## Minimum optical phonon frequency and lattice thermal conductivity at 300 K of crystals of space group R3m that contain phosphorus

We calculated the minimum optical phonon frequency and lattice thermal conductivity at 300 K of 7 crystals of space group R3m that contain phosphorus with PET-MAD-S 1.6, running the calculations in UPET. The table gathers the results. Note the difference in origin: the mean atomic mass follows from the formula, not from the calculations.

| crystal | min. optical phonon at Γ (cm⁻¹) | lattice thermal conductivity at 300 K (W/(m K)) | mean atomic mass (u) |
|---|---|---|---|
| In5As3P2 | 32.2 | 25 | 86.08 |
| GaIn6P7 | 30.6 | 38 | 69.68 |
| AlGa4As2P3 | 48.1 | 29 | 54.86 |
| Al7Sb2As4P | 35.4 | 30 | 54.50 |
| Al5As3P2 | 55.2 | 56 | 42.16 |
| Al3GaInP5 | 51.2 | 35 | 42.04 |
| AlBP2 | 143.4 | 80 | 24.93 |

Of all the crystals listed, AlBP2 has the highest minimum optical phonon frequency and GaIn6P7 the lowest minimum optical phonon frequency, with 143.4 cm⁻¹ and 30.6 cm⁻¹. In this table, minimum optical phonon frequency and mean atomic mass tend to pull against each other, with a higher minimum optical phonon frequency in most cases pairing with a lower mean atomic mass. The trend breaks for In5As3P2 and GaIn6P7: In5As3P2 has a higher minimum optical phonon frequency (32.2 cm⁻¹, against 30.6 cm⁻¹ for GaIn6P7), but the mean atomic mass of In5As3P2 is higher, at 86.08 u against 69.68 u.

These calculations do not settle whether all of the crystals can be made. Some of them have so far only been studied on paper.